## Crystals of space group Cmmm that contain oxygen and their calculated formation energy, maximum zone-centre phonon frequency without LO shift and mean nearest-neighbour distance

The following table summarizes the formation energy, maximum zone-centre phonon frequency without LO shift and mean nearest-neighbour distance calculated for 12 crystals of space group Cmmm that contain oxygen, where every calculation used SevenNet-l3i5 in SevenNet 0.13.0.

```
crystal     formation energy (eV/atom)  max. phonon at Γ, no LO shift (cm⁻¹)  mean nearest-neighbour distance (Å)
Ga4TeSeO4                       -0.944                                   539                               2.2256
ZrNb3O8                         -2.502                                   558                               2.1853
Ba3Ti2TaO9                      -3.049                                   604                               2.1812
Al4TeSeO4                       -1.812                                   671                               2.1611
Ba2SrTi3O9                      -3.100                                   704                               2.1603
TaSbO4                          -2.048                                   704                               2.0465
LuNbO4                          -3.020                                   770                               2.0399
Lu2YAl3O9                       -3.157                                   830                               1.9832
ZrGeO4                          -2.384                                   740                               1.9624
GaCuO2                          -1.130                                   554                               1.9236
ZrSiO4                          -2.778                                   791                               1.8687
TiSiO4                          -2.766                                   794                               1.8364
```

The maximum zone-centre phonon frequency without LO shift is highest for Lu2YAl3O9 (830 cm⁻¹) and lowest for Ga4TeSeO4 (539 cm⁻¹). A lower maximum zone-centre phonon frequency without LO shift is mostly found in crystals whose mean nearest-neighbour distance is larger. For Ba2SrTi3O9 and GaCuO2 the tendency does not hold. With 2.1603 Å, the mean nearest-neighbour distance of Ba2SrTi3O9 is larger than the 1.9236 Å of GaCuO2, yet its maximum zone-centre phonon frequency without LO shift, 704 cm⁻¹, is higher than 554 cm⁻¹.